### Calculated densities of states near the Fermi level of crystals that contain phosphorus

The table lists the densities of states near the Fermi level of 18 crystals that contain phosphorus, calculated with LDA in CP2K 2026.2. Crystal structures were relaxed beforehand with PBEsol. Mean atomic masses are derived from the formulae and do not result from the calculations.

```
crystal            DOS within 0.2 eV of the Fermi level (states/eV per atom)  mean atomic mass (u)
AlIn2Sb2P (P3m1)                                                       0.066                    89
Ga3Bi2P (Imm2)                                                         0.071                   110
La5As4P (Immm)                                                         0.123                   103
ScP (rock salt)                                                        0.131                    38
Ga2InBi2P (I-4m2)                                                      0.145                   117
FeNiP4 (P2/m)                                                          0.197                    40
Y2PCl3 (P4/mmm)                                                        0.305                    53
Cu4AsP (P4mm)                                                          0.322                    60
Cu2PF (R-3m)                                                           0.323                    44
TiP (P6_3/mmc)                                                         0.355                    39
LaNiPO (P4/nmm)                                                        0.361                    61
AgAsPI (Pmm2)                                                          0.371                    85
LaCuPO (P4/nmm)                                                        0.392                    62
CaNi2P2 (I4/mmm)                                                       0.425                    44
FeNiP2Br2 (Pm)                                                         0.526                    56
KTiPBr (R3m)                                                           0.538                    49
Ni6As2P (P-6)                                                          0.661                    59
LaCo2P2 (I4/mmm)                                                       0.741                    64
```

Mean atomic mass varies independently of density of states near the Fermi level across the listed crystals, as far as the table shows.

Such calculations give no indication of whether every crystal here can be made. Some are hypothetical.